**Calculated density of states near the Fermi level and outward shift of the neighbours for point defects in crystals that contain aluminium**

The numbers below are calculated, not measured: density of states near the Fermi level and outward shift of the neighbours for 10 point defects in crystals that contain aluminium, obtained with LDA in CP2K.

```
crystal	crystal structure	defect	DOS within 0.4 eV of the Fermi level (states/eV per atom)	mean outward shift of neighbours (Å)
Al2InPN2	P3m1	N vacancy (next to 3 Al and 1 In), cell of 23 atoms	0.174	0.05
Al3Ga3PN5	P3m1	Ga vacancy (site 1 of 3), cell of 35 atoms	0.218	0.32
AlAg	R-3m	Ag-on-Al antisite, cell of 32 atoms	0.314	0.02
ScAl3	Cu3Au type	Sc vacancy, cell of 31 atoms	0.335	-0.06
AlSb	Cmcm	Al vacancy, cell of 31 atoms	0.356	-0.01
Ti4AlGeC2	P-6m2	Al-on-Ge antisite, −1.2% biaxial strain in the (0001) plane, cell of 32 atoms	0.357	0.01
Al	P6_3/mmc	Al vacancy (site 1 of 2), cell of 35 atoms	0.412	-0.03
TiAl4Cu	I-4m2	Cu vacancy, cell of 23 atoms	0.412	-0.01
Al3Co	P4/mmm	Co vacancy, cell of 31 atoms	0.462	-0.03
CaAl2	cubic Laves	Ca vacancy, cell of 23 atoms	0.532	-0.02
```

- As a rough rule, crystals with a larger outward shift of the neighbours here tend to have a lower density of states near the Fermi level, though not in every case.
- The Cu vacancy in TiAl4Cu and the Sc vacancy in ScAl3 go against the trend. The outward shift of the neighbours is larger for the Cu vacancy in TiAl4Cu (-0.01 Å versus -0.06 Å), but the density of states near the Fermi level of the Cu vacancy in TiAl4Cu (0.412 states/eV per atom) is higher than that of the Sc vacancy in ScAl3 (0.335 states/eV per atom).
- The highest density of states near the Fermi level in the table belongs to the Ca vacancy in CaAl2 (0.532 states/eV per atom). The lowest belongs to the N vacancy in Al2InPN2 (0.174 states/eV per atom).